Nickel interstitials: defect formation energy and maximum shift of a host atom

The table below gives the defect formation energy and maximum shift of a host atom of 8 nickel interstitials, calculated with PBEsol in the unnamed code.

| crystal | crystal structure | defect | defect formation energy (eV) | max. shift of a host atom (Å) |
|---|---|---|---|---|
| Ti6Ni16Ge7 | Fm-3m | Ni interstitial, cell of 30 atoms | -0.295 | 0.494 |
| Ni2PtIrSi4 | Pm | Ni interstitial, cell of 33 atoms | 0.427 | 0.227 |
| NiS | R3m | Ni interstitial, cell of 31 atoms | 0.662 | 0.394 |
| BaSi2 | CdI2 type | Ni interstitial, cell of 55 atoms | 0.678 | 0.632 |
| NbNiGe2 | P4/nmm | Ni interstitial, cell of 33 atoms | 0.766 | 0.251 |
| HfNiGe | half-Heusler | Ni interstitial, cell of 25 atoms | 0.794 | 0.076 |
| LaNiBi | half-Heusler | Ni interstitial, cell of 25 atoms | 1.392 | 0.066 |
| Mg3Ni20B6 | Fm-3m | Ni interstitial, cell of 30 atoms | 2.201 | 0.132 |

Taken as a whole, the table suggests that a smaller maximum shift of a host atom usually accompanies a higher defect formation energy. The Ni interstitial in BaSi2 and the Ni interstitial in Ni2PtIrSi4 illustrate an exception: the defect formation energy of the Ni interstitial in BaSi2 (0.678 eV) is higher than that of the Ni interstitial in Ni2PtIrSi4 (0.427 eV), but the maximum shift of a host atom of the Ni interstitial in BaSi2 (0.632 Å) is larger than that of the Ni interstitial in Ni2PtIrSi4 (0.227 Å). The largest maximum shift of a host atom in the table belongs to the Ni interstitial in BaSi2 (0.632 Å). The smallest maximum shift of a host atom belongs to the Ni interstitial in LaNiBi (0.066 Å). The defects considered carry no charge. Their energies assume that atoms are exchanged with the pure elements.